# Table of volume per atom, formation energy and shear modulus for crystals that contain silicon

Below you find the volume per atom, formation energy and shear modulus for 7 crystals that contain silicon. The numbers are calculated values. We used PET-OMAD-S in UPET. Mean atomic mass comes straight from the chemical formula, not from the calculations.

```json
[
  {"crystal": "Si2Sn3Pb3", "structure": "P3m1", "volume per atom (Å³)": 32.864, "mean atomic mass (u)": 129.2, "formation energy (eV/atom)": 0.2788, "shear modulus (GPa)": 15},
  {"crystal": "Hf4Ta5VSi6", "structure": "P3", "volume per atom (Å³)": 16.269, "mean atomic mass (u)": 114.9, "formation energy (eV/atom)": -0.6858, "shear modulus (GPa)": 80},
  {"crystal": "Pd4Si3Ge", "structure": "Pm", "volume per atom (Å³)": 14.847, "mean atomic mass (u)": 72.8, "formation energy (eV/atom)": -0.5944, "shear modulus (GPa)": 57},
  {"crystal": "GaMoSi", "structure": "P3_212", "volume per atom (Å³)": 14.036, "mean atomic mass (u)": 64.6, "formation energy (eV/atom)": -0.3904, "shear modulus (GPa)": 114},
  {"crystal": "Si6Ge5Sn", "structure": "Cm", "volume per atom (Å³)": 22.104, "mean atomic mass (u)": 54.2, "formation energy (eV/atom)": 0.0397, "shear modulus (GPa)": 40},
  {"crystal": "Si4GeC", "structure": "C222_1", "volume per atom (Å³)": 16.281, "mean atomic mass (u)": 32.8, "formation energy (eV/atom)": 0.0850, "shear modulus (GPa)": 72},
  {"crystal": "MgZn2Si3N6", "structure": "P31m", "volume per atom (Å³)": 10.575, "mean atomic mass (u)": 26.9, "formation energy (eV/atom)": -0.7447, "shear modulus (GPa)": 91}
]
```

In most cases a larger volume per atom goes with a lower shear modulus. The tendency does not always hold. For Hf4Ta5VSi6 the volume per atom is 16.269 Å³, for Pd4Si3Ge it is 14.847 Å³. The shear modulus of Hf4Ta5VSi6 is 80 GPa, which is higher than the 57 GPa of Pd4Si3Ge.